**Mean nearest-neighbour distance and surface energy of films that contain carbon**

This table covers 14 films that contain carbon. For each crystal it gives the mean nearest-neighbour distance and surface energy. The values come from calculations with PET-OMat-S, run in UPET.

| crystal | crystal structure | film | mean nearest-neighbour distance (Å) | surface energy (J/m²) |
|---|---|---|---|---|
| Cr2AlC(11-20) | P6_3/mmc | 4.2 Å | 2.094 | 2.623 |
| Nb2CN(10-10) | R-3m | 3.6 Å | 2.081 | 2.210 |
| Si3Ge2C(100) | I-4m2 | 3.6 Å | 2.090 | 0.825 |
| Si4GeC(010) | Imm2 | 5.4 Å | 2.152 | 1.160 |
| Si4C(11-20) | R3m | 5.2 Å | 2.096 | 0.973 |
| Zr2CS(11-20) | P6_3/mmc | 5.1 Å | 2.328 | 2.059 |
| Nb2C(11-20) | CdI2 type | 4.7 Å | 2.107 | 2.831 |
| ScTaC2(11-20) | R-3m | 4.8 Å | 2.172 | 3.192 |
| Si3C(110) | Imm2 | 16.1 Å | 1.902 | 1.399 |
| TaNbC2(11-20) | R-3m | 9.5 Å | 2.174 | 2.813 |
| HfTi2Nb3C6(100) | C2/m | 6.6 Å | 2.189 | 1.572 |
| TiTaC(11-20) | R3m | 6.2 Å | 2.074 | 2.950 |
| HfTa2C3(001) | Cmcm | 6.7 Å | 2.207 | 1.383 |
| ZrTaC2(110) | P4/mmm | 4.6 Å | 2.191 | 1.521 |

The mean nearest-neighbour distance ranges from 1.902 Å for Si3C(110) to 2.328 Å for Zr2CS(11-20). No clear link between the surface energy and the mean nearest-neighbour distance appears in this table.